Summary of density of states near the Fermi level, density and mean nearest-neighbour distance for crystals that contain copper

For 11 crystals that contain copper, the density of states near the Fermi level, density and mean nearest-neighbour distance were calculated with LDA in VASP. The results are given in the following table. The mean atomic mass is not a calculated result. It follows directly from the chemical formula.

| crystal | DOS within 0.2 eV of the Fermi level (states/eV per atom) | density (g/cm³) | mean atomic mass (u) | mean nearest-neighbour distance (Å) |
|---|---|---|---|---|
| AlCuIr2 (P4/mmm) | 0.926 | 15.4 | 119 | 2.55 |
| HfCu (CsCl type) | 1.340 | 12.7 | 121 | 2.74 |
| Hf3Ga2Cu4 (P-62m) | 0.491 | 11.6 | 103 | 2.49 |
| CuAuSb2 (Cmmm) | 0.395 | 10.3 | 126 | 2.74 |
| CoCuAgSn (F-43m) | 0.708 | 10.2 | 87 | 2.64 |
| Cu3Sb (Fm-3m) | 0.314 | 9.3 | 78 | 2.63 |
| Cu2PdSn (P-6m2) | 0.445 | 9.2 | 88 | 2.45 |
| Cu2Ge (P4/nmm) | 0.326 | 8.5 | 67 | 2.43 |
| LaInCu2 (Heusler) | 0.378 | 8.4 | 95 | 2.90 |
| Ga2Cu (P4/mmm) | 0.250 | 7.7 | 68 | 2.48 |
| CdCuPF (P-6m2) | 0.244 | 5.6 | 56 | 2.24 |

In general, crystals with a higher density also have a higher density of states near the Fermi level, although the relation is not strict. One exception is Cu3Sb, compared with LaInCu2. Although the density of Cu3Sb is higher (9.3 g/cm³ against 8.4 g/cm³), its density of states near the Fermi level (0.314 states/eV per atom) is lower than that of LaInCu2 (0.378 states/eV per atom). The highest density of states near the Fermi level in the table belongs to HfCu (1.340 states/eV per atom). The lowest belongs to CdCuPF (0.244 states/eV per atom).